Calculations with PBE+U in VASP yield the net spin moment per atom, volume per atom and formation energy of the 8 crystals of space group P4_2/mnm in the table. No calculation is needed for the mean atomic mass, which follows from the formula.

| crystal | net moment per atom (μB) | volume per atom (Å³) | mean atomic mass (u) | formation energy (eV/atom) |
|---|---|---|---|---|
| Rb2K4Mn2O5 | 0.000 | 22.55 | 40 | -1.52 |
| Eu2NbC2 | 2.978 | 19.77 | 84 | 0.05 |
| Cs2Mn6O7 | 0.000 | 15.87 | 47 | -1.82 |
| Rb2Mn6O7 | 0.000 | 15.34 | 41 | -1.85 |
| K2Mn6O7 | 0.000 | 14.85 | 35 | -1.87 |
| GdCr4Si2 | 1.022 | 14.53 | 60 | -0.17 |
| CoPd2F6 | 0.111 | 13.71 | 43 | -1.72 |
| Li2VAgO3 | 0.200 | 11.64 | 32 | -1.71 |

For the 5 crystals that contain oxygen, the net spin moment per atom averages 0.040 μB. The remaining crystals average 1.370 μB. Where the net spin moment per atom is larger, the formation energy is mostly higher too. An exception is CoPd2F6: its net spin moment per atom is larger than that of Rb2K4Mn2O5 (0.111 μB against 0.000 μB), yet its formation energy is lower (-1.72 eV/atom against -1.52 eV/atom).